## Calculated band gaps of crystals of space group P3m1

Listed are 10 crystals of space group P3m1 and their band gaps. The calculations used LDA (VWN) and were carried out in FLEUR. Relaxation of the structures was done earlier, using rev-vdW-DF2. The mean atomic mass comes from the formula alone, not from the calculations.

```
crystal	mean atomic mass (u)	band gap (eV)
ZrSeS	67	0.388
ScGe2SbSe5	79	0.565
TiSeS	53	0.000
HfSeS	97	0.455
GaGe2SbTe5	108	0.000
Bi4SeS	158	0.000
SnSeS	77	0.620
Mo2Se3S	77	0.722
CuGeSb2S5	60	0.000
MoSeS	69	0.000
```

Replacing one element by the next one down its group raises the band gap each time: TiSeS 0.000 eV, ZrSeS 0.388 eV, HfSeS 0.455 eV. Between the mean atomic mass and the band gap, this table shows no clear connection.